### Distance to the site's neighbours and change in volume per atom calculated for arsenic-doped crystals

Using UPET 0.3.1, the distance to the site's neighbours and change in volume per atom of the 15 arsenic-doped crystals collected in this table were computed with PET-OMAD-S.

| crystal | crystal structure | defect | mean distance to neighbours (Å) | change in volume (%) |
|---|---|---|---|---|
| RuO2 | P4_2/mnm | As-doped, cell of 24 atoms | 2.2375 | 5.405 |
| TaWN2 | Pmm2 | As-doped, cell of 24 atoms | 2.3973 | 5.351 |
| ZnS | zinc blende | As-doped, cell of 32 atoms | 2.3538 | 1.184 |
| AlRu | CsCl type | As-doped, cell of 32 atoms | 2.6955 | 0.879 |
| CaCu2S2 | P-3m1 | As-doped, cell of 45 atoms | 2.3782 | 0.814 |
| CaSi2 | R-3m | As-doped, cell of 24 atoms | 2.4491 | 0.711 |
| Ge | P6_3/mmc | As-doped, cell of 32 atoms | 2.5129 | 0.532 |
| NbP | I4_1md | As-doped, −2% biaxial strain in the (001) plane, cell of 36 atoms | 2.5586 | 0.408 |
| Si | diamond | As-doped, cell of 32 atoms | 2.4259 | 0.306 |
| SiGe | wurtzite | As-doped, cell of 36 atoms | 2.4332 | 0.113 |
| KNbSe2 | P6_3/mmc | As-doped, −2% biaxial strain in the (0001) plane, cell of 32 atoms | 2.6038 | 0.110 |
| BaMgAgGe2 | I-4m2 | As-doped, cell of 25 atoms | 2.7384 | -0.034 |
| Pb4SeS3 | Pm-3m | As-doped, cell of 32 atoms | 2.9124 | -0.624 |
| PdBi | NiAs type | As-doped, cell of 32 atoms | 2.6170 | -1.360 |
| InAlSb2 | R3m | As-doped, cell of 28 atoms | 2.5772 | -1.669 |

Crystals with a larger distance to the site's neighbours tend to have a smaller change in volume per atom. Compared with As-doped SiGe, As-doped AlRu has a larger distance to the site's neighbours (2.6955 Å vs. 2.4332 Å) and still a larger change in volume per atom (0.879 % vs. 0.113 %), contrary to the trend. Among these crystals, As-doped RuO2 has the largest change in volume per atom, 5.405 %, and As-doped InAlSb2 the smallest change in volume per atom, -1.669 %.